## Table of calculated volume per atom and density: crystals of space group P6/mmm

The table lists the volume per atom and density of 11 crystals of space group P6/mmm, calculated with PBE in the unnamed plane-wave code.

```
crystal   volume per atom (Å³)  density (g/cm³)
K3ScSi                   48.66              1.3
ZrHf2Ge3                 32.40              5.7
La3N                     27.55              6.5
MgHf2O                   21.40              7.7
Ga2Si                    17.83              5.2
RhRe                     17.64             13.6
Ti3Se                    17.52              5.3
WS2                      16.21              8.5
CoOs2                    13.87             17.5
Zn2BeS2O                 13.43              4.5
PtH5                     10.04              5.5
```

The volume per atom does not follow the density in any clear way here. The density follows from the mean atomic mass over the volume per atom. For a mass in u and a volume in Å³, the factor 1.6605 converts the quotient to g/cm³. Of all entries, K3ScSi reaches the largest volume per atom (48.66 Å³), while PtH5 shows the smallest (10.04 Å³).